Point defects in crystals that contain zinc compared by substitution energy, gap between filled and empty levels and change in volume per atom

Below are 9 point defects in crystals that contain zinc. The substitution energy, gap between filled and empty levels and change in volume per atom shown for them are r2SCAN+rVV10 results from the unnamed code.

```
crystal     crystal structure                      defect  substitution energy (eV)  gap between filled and empty levels (eV)  change in volume (%)
MgZn2Hg3O6               P3m1  Ga-doped, cell of 36 atoms                     -1.72                                     0.000                -0.085
ZnAg2SiO4                  Pc  Au-doped, cell of 32 atoms                      4.46                                     0.110                 1.409
ZnSnP2                  I-42d  Cr-doped, cell of 32 atoms                      0.81                                     0.447                -1.889
ZnGeAs2                 I-42d  Pb-doped, cell of 40 atoms                      0.66                                     0.527                 1.688
ZnGa2S4                 P-42m  As-doped, cell of 28 atoms                      2.17                                     0.865                 1.429
ZnCu2GeS4               I-42m  Si-doped, cell of 40 atoms                     -0.90                                     0.926                -0.662
ZnTe                 wurtzite  Ge-doped, cell of 36 atoms                      2.02                                     1.150                 1.662
ZnGaNO                 Pca2_1  As-doped, cell of 32 atoms                      2.50                                     1.321                 4.583
Zn4SeS3                   R3m  Hg-doped, cell of 32 atoms                      1.65                                     1.926                 1.770
```

As-doped ZnGaNO has the largest change in volume per atom here, 4.583 %. Cr-doped ZnSnP2 has the smallest, -1.889 %. Put the change in volume per atom next to the gap between filled and empty levels. Where the change in volume per atom is larger, the gap between filled and empty levels is mostly larger as well. Compare Ga-doped MgZn2Hg3O6 with Cr-doped ZnSnP2. The change in volume per atom is -0.085 % for Ga-doped MgZn2Hg3O6 and -1.889 % for Cr-doped ZnSnP2. The gap between filled and empty levels is 0.000 eV for Ga-doped MgZn2Hg3O6 and 0.447 eV for Cr-doped ZnSnP2. So here the trend breaks, since the gap between filled and empty levels of Ga-doped MgZn2Hg3O6 is smaller. Each defect is neutral. The energy is for atoms swapped with the pure elements.